This section collects electron affinity, ionisation energy and band gap for 6 films with (0001) faces. The values are results of revTPSS calculations carried out with VASP. Structural relaxation had been done separately, with PBE, prior to the calculations reported here.

| crystal | crystal structure | film | electron affinity (eV) | ionisation energy (eV) | band gap (eV) |
|---|---|---|---|---|---|
| In2O3(0001) | – | 10 Å, In at the surface | 5.0 | 6.39 | 1.4 |
| SiO2(0001) | – | 9 Å, O at the surface | 4.6 | 8.44 | 3.8 |
| Rh2O3(0001) | R-3c | 9.4 Å | 4.4 | 4.94 | 0.6 |
| Ga2O3(0001) | R-3c | 6.8 Å | 4.1 | 7.10 | 3.0 |
| Si5Se2O8(0001) | – | 9 Å, Se at the surface | 3.9 | 6.56 | 2.6 |
| YIn3O6(0001) | – | 10 Å, Y at the surface | 1.7 | 3.63 | 1.9 |

Among these crystals, SiO2(0001) has the largest band gap (3.8 eV), while Rh2O3(0001) has the smallest (0.6 eV). When the crystals are compared pairwise, the one with the higher ionisation energy mostly has the larger band gap too. Not every pair follows the rule. For In2O3(0001) the ionisation energy is 6.39 eV and for YIn3O6(0001) it is 3.63 eV, yet the band gap of In2O3(0001) (1.4 eV) is smaller than that of YIn3O6(0001) (1.9 eV).